### Calculated distance to the site's neighbours, maximum gap near the Fermi level and change in volume per atom for point defects in crystals that contain arsenic

This entry recorded the distance to the site's neighbours, maximum gap near the Fermi level and change in volume per atom of 8 point defects in crystals that contain arsenic. All values were calculated at the rVV10 level with the unnamed plane-wave code.

| crystal | crystal structure | defect | mean distance to neighbours (Å) | max. gap near the Fermi level (eV) | change in volume (%) |
|---|---|---|---|---|---|
| BiSbAs2O8 | Pm | Si-doped, cell of 36 atoms | 1.650 | 2.834 | -1.9 |
| Sn2AsPCl2 | Pm | 25% S | 2.598 | 1.055 | 0.5 |
| AsS2 | P2_1 | 2.08% Te | 2.672 | 0.986 | 0.9 |
| As2S3 | C2/m | 12.5% Sn | 2.676 | 0.710 | 1.9 |
| As2Te3 | C2/m | Al-doped, cell of 30 atoms | 2.745 | 0.379 | 0.2 |
| Ge2As2Te5 | P-3m1 | Sn-doped, cell of 36 atoms | 3.128 | 0.292 | 1.3 |
| GeAs2Te4 | R-3m | Br-doped, cell of 28 atoms | 3.132 | 0.278 | 1.1 |
| SbAs3Te6 | P2_1/m | P-doped, cell of 40 atoms | 2.853 | 0.254 | -0.3 |

The crystals with the larger maximum gap near the Fermi level generally had the smaller distance to the site's neighbours. An exception was Sn-doped Ge2As2Te5: its maximum gap near the Fermi level of 0.292 eV was larger than the 0.254 eV of P-doped SbAs3Te6, yet its distance to the site's neighbours, 3.128 Å, was larger than that of P-doped SbAs3Te6, 2.853 Å.